This table holds band gap and lattice parameter a of 16 crystals with the zinc-blende structure, each computed with PBE+D4 using VASP.

| crystal | band gap (eV) | a (Å) |
|---|---|---|
| BeS | 3.079 | 4.83 |
| AlSb | 1.213 | 6.15 |
| CdS | 1.119 | 5.86 |
| BeTe | 1.926 | 5.60 |
| AlP | 1.569 | 5.45 |
| HgS | 0.000 | 5.92 |
| InP | 0.629 | 5.89 |
| ZnSe | 1.300 | 5.66 |
| CdTe | 0.721 | 6.52 |
| BN | 4.466 | 3.61 |
| BiSb | 0.000 | 7.03 |
| AlN | 3.318 | 4.37 |
| GaAs | 0.478 | 5.66 |
| BP | 1.201 | 4.50 |
| BAs | 1.169 | 4.77 |
| ZnTe | 1.280 | 6.09 |

The lattice parameter a is largest for BiSb and smallest for BN, at 7.03 Å and 3.61 Å. Crystals with a larger lattice parameter a mostly have a smaller band gap.

The comparison between AlSb and GaAs breaks the pattern. The lattice parameter a is 6.15 Å for AlSb and 5.66 Å for GaAs, but the band gap of AlSb, 1.213 eV, is larger than the 0.478 eV found for GaAs. The lattice parameter a of BeS is 4.83 Å, that of BAs is 4.77 Å, nearly the same. The band gap is 3.079 eV for BeS but 1.169 eV for BAs.